Table of films that contain chromium with computed work function and maximum atomic spin moment

For 7 films that contain chromium, we calculated work function and maximum atomic spin moment with r2SCAN as implemented in VASP 6.6.1, and the results are collected below. The crystal structures had been relaxed beforehand, using PBE.

```
crystal	crystal structure	film	work function (eV)	max. spin moment of an atom (μB)
CrAu4(110)	I4/m	4.6 Å	5.1	3.892
CrSb(11-20)	NiAs type	4.0 Å	5.4	3.531
CrAs(010)	Pnma	5.4 Å	4.7	3.480
LiCrSeS(11-20)	R3m	3.6 Å	5.0	3.141
ZrTiCrN3(010)	Imm2	4.4 Å	3.1	3.130
TiCrN2(110)	P4/mmm	8.4 Å	3.4	2.975
Ti2CrN3(10-10)	P-3m1	5.2 Å	3.7	1.706
```

The maximum atomic spin moment runs from 1.706 μB for Ti2CrN3(10-10) up to 3.892 μB for CrAu4(110). As a rule, crystals with a larger work function here also have a larger maximum atomic spin moment, though not every pair follows it. The tendency does not hold for Ti2CrN3(10-10) compared with ZrTiCrN3(010). Although the work function of Ti2CrN3(10-10) is larger, at 3.7 eV against 3.1 eV, its maximum atomic spin moment of 1.706 μB is smaller than the 3.130 μB of ZrTiCrN3(010). Among the crystals that contain titanium, 3 in number, the mean maximum atomic spin moment is 2.604 μB. For the other crystals it is 3.511 μB.